### Summary of calculated volume per atom and density in crystals of space group P6_3

We calculated the volume per atom and density of 11 crystals of space group P6_3 with MACE-MPA-0, using MACE, and collect the results here. Note that the mean atomic mass comes from the formula alone, not from the calculations.

| crystal | volume per atom (Å³) | mean atomic mass (u) | density (g/cm³) |
|---|---|---|---|
| NaLiSO4 | 13.499 | 18.0 | 2.2 |
| KLiSO4 | 14.983 | 20.3 | 2.2 |
| SiGeO4 | 17.178 | 27.5 | 2.7 |
| RbLiSO4 | 15.803 | 26.9 | 2.8 |
| RbScSiO4 | 18.176 | 31.8 | 2.9 |
| CsLiSO4 | 17.053 | 33.7 | 3.3 |
| LiIO3 | 13.875 | 36.4 | 4.4 |
| FeI3O9 | 16.578 | 44.7 | 4.5 |
| GaI3O9 | 15.380 | 45.7 | 4.9 |
| InIO3 | 15.386 | 57.9 | 6.3 |
| LuH3O3 | 8.266 | 32.3 | 6.5 |

Knowing the volume per atom of a crystal here tells you little about its density. To get the density, divide the mean atomic mass by the volume per atom. If the mass is in u and the volume in Å³, the factor 1.6605 converts the result to g/cm³. Along NaLiSO4 13.499 Å³, KLiSO4 14.983 Å³, RbLiSO4 15.803 Å³, CsLiSO4 17.053 Å³, where one element moves down its group and the rest stays the same, the volume per atom goes up at every step.